This table contains lattice parameter a and static permittivity of 12 crystals of the CsCl type, computed at the PBEsol level with VASP.

```
crystal  a (Å)  static relative permittivity
AgCl      3.33                         26.56
CsF       3.59                         19.10
NaBr      3.66                         17.12
CsH       3.73                         13.71
CsAu      4.17                          9.64
KI        4.23                          9.33
CsCl      4.07                          8.31
RbI       4.36                          8.10
KCl       3.74                          8.09
CsBr      4.25                          7.92
CsI       4.51                          7.71
RbCl      3.89                          7.66
```

The static permittivity is highest for AgCl and lowest for RbCl, with values of 26.56 and 7.66 respectively. Crystals with a higher static permittivity mostly have a smaller lattice parameter a. An exception is seen for RbI and RbCl: RbI has the higher static permittivity of the two (8.10 against 7.66), yet its lattice parameter a is larger (4.36 Å against 3.89 Å). The static permittivity decreases steadily down the group in the series CsF 19.10, CsCl 8.31, CsBr 7.92, CsI 7.71, in which only one element is varied.